The elastic constant C33 and mean nearest-neighbour distance of 11 crystals of space group I4/mmm that contain oxygen follow. They were calculated with MACE 0.3.16, using MACE-MPA-0.

```
crystal	C33 (GPa)	mean nearest-neighbour distance (Å)
Sr4As2O	81.70	2.748
Ba2PdPbO4	86.21	2.320
Sr2Mg3As2O2	99.51	2.460
Ba3Bi2O6	109.62	2.350
Sr5Se4O	109.80	2.881
InCd2AsO2	127.92	2.346
Ce2CuO4	210.64	2.198
Sr3Al2O6	218.43	2.052
Ce2CoO4	296.01	2.088
Zr3NbO8	520.79	2.204
HfTa2O6	529.57	2.173
```

Of all entries, HfTa2O6 has the highest elastic constant C33: 529.57 GPa. At the other end is Sr4As2O, with 81.70 GPa. In most cases a higher elastic constant C33 goes with a smaller mean nearest-neighbour distance. This is a tendency, not a law.

Compare Sr5Se4O and Ba2PdPbO4. The elastic constant C33 of Sr5Se4O is higher: 109.80 GPa against 86.21 GPa. But its mean nearest-neighbour distance is larger: 2.881 Å against 2.320 Å. Zr3NbO8 and Sr3Al2O6 form a further exception. With 520.79 GPa, Zr3NbO8 has a higher elastic constant C33 than Sr3Al2O6 with 218.43 GPa. But the mean nearest-neighbour distance of Zr3NbO8 is larger: 2.204 Å for Zr3NbO8, 2.052 Å for Sr3Al2O6. Crystals that contain arsenic: 3 entries, mean elastic constant C33 103.04 GPa. All others: mean elastic constant C33 260.13 GPa. Ba3Bi2O6 and Sr5Se4O have nearly the same elastic constant C33: 109.62 GPa and 109.80 GPa. Their mean nearest-neighbour distance differs clearly: 2.350 Å and 2.881 Å.